**Density and mean nearest-neighbour distance for a set of crystals of space group I4/mmm**

This table holds 8 crystals of space group I4/mmm. For each one it gives the density and mean nearest-neighbour distance, as calculated with PET-OMat-S in UPET.

| crystal | density (g/cm³) | mean nearest-neighbour distance (Å) |
|---|---|---|
| C | 3.3 | 1.52 |
| HfH2 | 11.5 | 2.05 |
| Tb2BiO2 | 8.9 | 2.52 |
| HfCo2Pt2 | 14.5 | 2.57 |
| LaOs2Si2 | 10.6 | 2.59 |
| Zn4SnSe5 | 6.1 | 2.65 |
| CaMnSb2 | 5.6 | 2.91 |
| CsAuI3 | 5.2 | 2.99 |

Of all crystals here, HfCo2Pt2 has the highest density. Its value is 14.5 g/cm³. The lowest density belongs to C, with 3.3 g/cm³. No clear pattern connects the density with the mean nearest-neighbour distance in this table.